Crystals that contain nickel: formation energy and net spin moment per atom

This table covers formation energy and net spin moment per atom for 8 crystals that contain nickel. The numbers come from calculations. They were run in Quantum ESPRESSO 7.5 with PBE. The mean atomic mass comes straight from the chemical formula. It is not part of the calculations.

| crystal | mean atomic mass (u) | formation energy (eV/atom) | net moment per atom (μB) |
|---|---|---|---|
| FeCoNiPt (Pmmm) | 92.1 | -0.154 | 1.436 |
| FeCoNi8PdPt (Pm) | 73.8 | -0.030 | 0.891 |
| SrZrNi10 (P6/mmm) | 63.8 | -0.124 | 0.260 |
| Fe2CoNi (P-6m2) | 57.3 | 0.050 | 1.826 |
| CdNiO2 (Fd-3m) | 50.8 | -0.699 | 0.500 |
| CdNi3Ge4O8 (Pm) | 44.2 | -0.774 | 0.375 |
| Ni4S5F3 (Imm2) | 37.7 | -0.521 | 0.249 |
| NiPdH4S2O10 (P-1) | 21.8 | -1.024 | 0.111 |

Compare the net spin moment per atom with the mean atomic mass. Crystals with a larger net spin moment per atom mostly have a higher mean atomic mass too. This is a tendency, not a rule. An exception is Fe2CoNi compared with FeCoNi8PdPt. Its net spin moment per atom is larger: 1.826 μB versus 0.891 μB. Its mean atomic mass is lower: 57.3 u versus 73.8 u. CdNiO2 and SrZrNi10 likewise go against the tendency. The net spin moment per atom of CdNiO2 is 0.500 μB, and that of SrZrNi10 is 0.260 μB. The larger net spin moment per atom belongs to CdNiO2. Even so, CdNiO2 has the lower mean atomic mass. Its value is 50.8 u, compared with 63.8 u for SrZrNi10. The top value of the net spin moment per atom belongs to Fe2CoNi: 1.826 μB. The bottom value belongs to NiPdH4S2O10: 0.111 μB.